### Crystals that contain carbon: calculated density and mean nearest-neighbour distance

Consider the 19 crystals that contain carbon in the table below, whose density and mean nearest-neighbour distance have been obtained from r2SCAN calculations run in the unnamed code.

```json
[
  {"crystal": "SiC3 (P-4m2)", "density (g/cm³)": 3.329, "mean nearest-neighbour distance (Å)": 1.693},
  {"crystal": "NaLi2C3 (Imm2)", "density (g/cm³)": 1.397, "mean nearest-neighbour distance (Å)": 1.785},
  {"crystal": "Mg3RuC4 (Immm)", "density (g/cm³)": 4.145, "mean nearest-neighbour distance (Å)": 1.810},
  {"crystal": "CO2 (fluorite)", "density (g/cm³)": 3.295, "mean nearest-neighbour distance (Å)": 1.931},
  {"crystal": "Cr3CuC (Pm-3m)", "density (g/cm³)": 7.059, "mean nearest-neighbour distance (Å)": 2.052},
  {"crystal": "TiVCN (P4mm)", "density (g/cm³)": 5.583, "mean nearest-neighbour distance (Å)": 2.065},
  {"crystal": "NbVC2 (P-6m2)", "density (g/cm³)": 5.832, "mean nearest-neighbour distance (Å)": 2.076},
  {"crystal": "W2C (Pnnm)", "density (g/cm³)": 16.906, "mean nearest-neighbour distance (Å)": 2.112},
  {"crystal": "HfTi2CN2 (I4/mmm)", "density (g/cm³)": 8.236, "mean nearest-neighbour distance (Å)": 2.121},
  {"crystal": "ZrTi2C3 (I4/mmm)", "density (g/cm³)": 5.500, "mean nearest-neighbour distance (Å)": 2.147},
  {"crystal": "TiTaC (P3m1)", "density (g/cm³)": 9.940, "mean nearest-neighbour distance (Å)": 2.152},
  {"crystal": "Ta4Nb3MoC6 (Pm)", "density (g/cm³)": 11.375, "mean nearest-neighbour distance (Å)": 2.177},
  {"crystal": "TaW3C4 (Pm-3m)", "density (g/cm³)": 15.349, "mean nearest-neighbour distance (Å)": 2.194},
  {"crystal": "HfTa3CN3 (Pm-3m)", "density (g/cm³)": 14.684, "mean nearest-neighbour distance (Å)": 2.221},
  {"crystal": "HfTa6C7 (Immm)", "density (g/cm³)": 14.189, "mean nearest-neighbour distance (Å)": 2.233},
  {"crystal": "ZrNbCN (R3m)", "density (g/cm³)": 7.432, "mean nearest-neighbour distance (Å)": 2.249},
  {"crystal": "ZrTaC2 (I4_1/amd)", "density (g/cm³)": 10.270, "mean nearest-neighbour distance (Å)": 2.261},
  {"crystal": "Hf5C2N3 (R-3m)", "density (g/cm³)": 13.296, "mean nearest-neighbour distance (Å)": 2.271},
  {"crystal": "ZrMoSiC (R3m)", "density (g/cm³)": 6.494, "mean nearest-neighbour distance (Å)": 2.301}
]
```

The density is highest for W2C, at 16.906 g/cm³, and lowest for NaLi2C3, at 1.397 g/cm³. Broadly speaking, the crystals with a higher density are also those with a larger mean nearest-neighbour distance, though the link is a tendency rather than a rule.

W2C and ZrMoSiC go against this tendency. W2C has the higher density (16.906 g/cm³ against 6.494 g/cm³), yet its mean nearest-neighbour distance is smaller: 2.112 Å against 2.301 Å. The 6 crystals that contain tantalum have a mean density of 12.634 g/cm³, while the others average 6.808 g/cm³.

We should add that calculations like these do not establish that all of the crystals can be made. Some of them exist only on paper.